**Computed transverse speed of sound, lattice parameter a and effective hole mass for crystals of space group P-43m that contain sulfur**

For 6 crystals of space group P-43m that contain sulfur, the transverse speed of sound, lattice parameter a and effective hole mass given below were calculated with PBEsol in Quantum ESPRESSO 7.5.

```
crystal  transverse speed of sound (km/s)  a (Å)  hole mass (mₑ)
Cd4Se3S                              1.70   6.03           0.155
Cd4SeS3                              1.82   5.90           0.225
ZnCd3S4                              2.09   5.71           0.302
Zn4SeS3                              2.69   5.42           0.316
Zn3CdS4                              2.53   5.47           0.353
Be4SeS3                              4.60   4.91           0.420
```

Among these crystals, the lattice parameter a is largest for Cd4Se3S (6.03 Å) and smallest for Be4SeS3 (4.91 Å). Sorted by lattice parameter a, the crystals appear in exactly the reverse of their order by transverse speed of sound.